13 crystals with the cubic perovskite structure listed. Their density and lattice parameter a were calculated with CHGNet 0.3.0, run in the chgnet package. The mean atomic mass column comes from the formula, not from the calculations.

\begin{tabular}{lrrr}
\hline
crystal & mean atomic mass (u) & density (g/cm³) & a (Å) \\
\hline
CsCaBr3 & 82.54 & 3.6 & 5.78 \\
KCdI3 & 106.44 & 4.1 & 6.00 \\
RbNbF3 & 47.07 & 4.5 & 4.44 \\
TaAgO3 & 67.36 & 8.7 & 4.00 \\
MgNbO3 & 33.04 & 4.2 & 4.03 \\
BaPbO3 & 78.51 & 7.8 & 4.37 \\
KTaS3 & 63.25 & 4.6 & 4.86 \\
CsGeI3 & 117.25 & 4.5 & 6.02 \\
KTaO3 & 53.61 & 6.8 & 4.03 \\
CsGeBr3 & 89.05 & 4.2 & 5.60 \\
SrTiO3 & 36.70 & 5.0 & 3.94 \\
EuTiO3 & 49.56 & 6.7 & 3.94 \\
CsGeCl3 & 62.38 & 3.4 & 5.35 \\
\hline
\end{tabular}

Largest value of density is for TaAgO3 (8.7 g/cm³). Smallest is for CsGeCl3 (3.4 g/cm³). As density goes up, lattice parameter a mostly goes down. A few rows do not fit. CsGeI3 and CsGeCl3 go against this. Density: 4.5 g/cm³ for CsGeI3, 3.4 g/cm³ for CsGeCl3. Lattice parameter a: 6.02 Å for CsGeI3, 5.35 Å for CsGeCl3. So CsGeI3 has the higher density but the larger lattice parameter a. KTaS3 also goes against the trend when compared with MgNbO3. Its density is higher (4.6 g/cm³ vs. 4.2 g/cm³). Yet its lattice parameter a is larger (4.86 Å vs. 4.03 Å). Group trend for density: CsGeCl3 3.4 g/cm³, CsGeBr3 4.2 g/cm³, CsGeI3 4.5 g/cm³. It rises at every step. Split the table. The 6 crystals that contain oxygen have a mean density of 6.5 g/cm³. The remaining ones have 4.1 g/cm³.